# Calculated density of states near the Fermi level and work function of films with (100) faces that contain silicon

This table gives the density of states near the Fermi level and work function for 10 films with (100) faces that contain silicon. The values come from calculations with LDA, done in VASP 6.6.1. All structures had first been relaxed with PBEsol.

| crystal | crystal structure | film | DOS within 0.2 eV of the Fermi level (states/eV per atom) | work function (eV) |
|---|---|---|---|---|
| Pt2SiGe(100) | – | 7 Å, Ge at the surface | 0.41 | 5.07 |
| Pt4Si2GeSn(100) | – | 7 Å, Sn at the surface | 0.39 | 4.94 |
| Pd2SiGe(100) | Pmn2_1 | 5.2 Å | 0.38 | 4.81 |
| Si4Ge2SnC3(100) | I-4m2 | 6.9 Å | 0.23 | 4.79 |
| WSiGe(100) | Ibam | 8.0 Å | 0.66 | 4.69 |
| TiNiSiGe(100) | Pmn2_1 | 7.6 Å | 0.50 | 4.53 |
| ZrPtSi2(100) | Pmn2_1 | 6.1 Å | 0.51 | 4.53 |
| Ti2Si3Ge(100) | C2 | 4.2 Å | 0.69 | 4.47 |
| MnCoSi(100) | Pnma | 8.4 Å | 0.93 | 4.36 |
| Ti2SiGe(100) | C2/m | 4.3 Å | 0.58 | 3.94 |

At the top of the range in work function stands Pt2SiGe(100), with 5.07 eV. At the bottom stands Ti2SiGe(100), with 3.94 eV. The table shows an inverse link. A larger work function mostly comes with a lower density of states near the Fermi level. Pt2SiGe(100) does not fit the pattern when set beside Si4Ge2SnC3(100). Its work function is larger (5.07 eV against 4.79 eV). Its density of states near the Fermi level is higher (0.41 states/eV per atom against 0.23 states/eV per atom).